The numbers in this table are calculated, not measured: density, mean nearest-neighbour distance and formation energy for 19 crystals of four elements, from PBE runs in GPAW 26.7.0. The column for mean atomic mass is just taken from the formula, no calculation involved.

| crystal | structure | mean atomic mass (u) | density (g/cm³) | mean nearest-neighbour distance (Å) | formation energy (eV/atom) |
|---|---|---|---|---|---|
| ZrTi2Si3O12 | P1 | 25.7 | 2.50 | 1.6961 | -2.8796 |
| SiGe2SnO8 | P1 | 35.0 | 3.55 | 1.7387 | -1.7826 |
| LaTaSi2O8 | I-4m2 | 42.0 | 5.73 | 1.7624 | -2.7730 |
| Ti2CdGeO6 | R3 | 37.7 | 5.00 | 1.9708 | -2.2110 |
| KLaTi2O6 | Amm2 | 37.0 | 4.99 | 2.0718 | -3.0276 |
| SrCaRu2O6 | I-42m | 42.6 | 5.87 | 2.0948 | -1.7669 |
| MgPb2TeO6 | Fm-3m | 66.2 | 8.40 | 2.1347 | -1.4369 |
| TiTa2Nb2C5 | Cm | 65.6 | 9.86 | 2.2025 | -0.7243 |
| Ni2Pt2SiGe3 | Pm | 94.2 | 10.39 | 2.4198 | -0.4214 |
| ZrCuAgS3 | Cmcm | 59.8 | 5.28 | 2.4544 | -0.8064 |
| Nb2Ge3Pb4C3 | P3m1 | 105.7 | 7.80 | 2.4596 | 0.6471 |
| Ti2VWSi8 | C222 | 46.3 | 5.61 | 2.5099 | -0.4615 |
| PdPt3SiGe | Pmma | 132.1 | 14.21 | 2.5195 | -0.3668 |
| Pb2ClOF | Cmme | 97.0 | 7.38 | 2.5413 | -1.5788 |
| Ga6BiSbAs4 | Pmn2_1 | 87.4 | 5.49 | 2.5540 | -0.2201 |
| TiMn2Co4Sb | P4/mmm | 64.4 | 8.19 | 2.5551 | -0.1874 |
| CuAu2Pt3Sn6 | P-3m1 | 146.2 | 11.29 | 2.7474 | -0.3496 |
| SnBi2Te2S2 | I-4m2 | 122.3 | 6.68 | 2.9365 | -0.1341 |
| Ba3Sr3Ge2S2 | P-4m2 | 88.4 | 3.78 | 3.0743 | -0.8451 |

The density runs from 2.50 g/cm³ for ZrTi2Si3O12 up to 14.21 g/cm³ for PdPt3SiGe. Roughly speaking, mean atomic mass follows density: a higher density mostly goes with a higher mean atomic mass.

Compare SrCaRu2O6 with Ba3Sr3Ge2S2: density is 5.87 g/cm³ and 3.78 g/cm³, mean atomic mass is 42.6 u and 88.4 u. So SrCaRu2O6 has the higher density but the lower mean atomic mass. Ba3Sr3Ge2S2 has the heavier atoms, yet it is less dense than SrCaRu2O6. The reason is that they take up more room, 38.8 Å³ per atom against 12.0 Å³, and density is mean atomic mass divided by volume per atom. TiTa2Nb2C5 also goes against the trend when compared with SnBi2Te2S2. It has the higher density, 9.86 g/cm³ to 6.68 g/cm³, and still its mean atomic mass of 65.6 u is lower than the 122.3 u found for SnBi2Te2S2. For SnBi2Te2S2, the heavier atoms are outweighed by a larger volume per atom: 30.4 Å³, compared with 11.0 Å³ for TiTa2Nb2C5. That is why SnBi2Te2S2 is the less dense of the two. If we group the 3 crystals that contain platinum on their own, their density averages 11.96 g/cm³. The others average 6.01 g/cm³. Whether all of these crystals can be made is not something these calculations tell us, and some of them exist only on paper.